# Computed mean nearest-neighbour distance, band gap, density and effective electron mass across crystals of space group P4/mmm that contain fluorine

Here we collect 6 crystals of space group P4/mmm that contain fluorine and their mean nearest-neighbour distance, band gap, density and effective electron mass. Every value was calculated with PBEsol, using SIESTA.

| crystal | mean nearest-neighbour distance (Å) | band gap (eV) | density (g/cm³) | electron mass (mₑ) |
|---|---|---|---|---|
| YHF2 | 2.1413 | 3.824 | 2.68 | 1.721 |
| ScH2F | 1.9504 | 2.025 | 1.83 | 0.960 |
| YInF6 | 2.1076 | 4.046 | 3.43 | 0.560 |
| Li2ClF | 2.3054 | 6.434 | 2.21 | 0.553 |
| CsKF2 | 2.8150 | 5.109 | 3.88 | 0.469 |
| InHF2 | 1.9832 | 0.747 | 3.84 | 0.249 |

Li2ClF comes out with the largest band gap, at 6.434 eV, while InHF2 has the smallest band gap, at 0.747 eV. There is a rough trend that the mean nearest-neighbour distance is larger where the band gap is larger. ScH2F and InHF2 go the other way. Although the band gap of ScH2F (2.025 eV) is larger than that of InHF2 (0.747 eV), the mean nearest-neighbour distance of ScH2F (1.9504 Å) is smaller than that of InHF2 (1.9832 Å). Crystals that contain hydrogen (3 of them) have a mean band gap of 2.199 eV, compared with 5.196 eV for the others.